Density and lattice parameter a for a set of crystals of space group P-3m1 that contain sulfur

For 9 crystals of space group P-3m1 that contain sulfur I computed density and lattice parameter a at the PBE level in the unnamed plane-wave code. The table gives the values. Volumes from PBE usually come out slightly larger than measured, which makes the densities slightly too low.

| crystal | density (g/cm³) | a (Å) |
|---|---|---|
| Pb3TeS2 | 7.59 | 4.38 |
| HgSnPb4S6 | 7.20 | 4.19 |
| SnPb2S3 | 6.59 | 4.21 |
| Eu3Te2S | 6.57 | 4.44 |
| Sn3Te2S | 5.93 | 4.40 |
| Sn3TeS2 | 5.53 | 4.27 |
| Ge3TeS2 | 5.08 | 3.99 |
| Ba4HgSnS6 | 4.94 | 4.43 |
| MgCu2SiS4 | 3.29 | 3.59 |

Within this set, the density does not follow the lattice parameter a in any recognizable manner.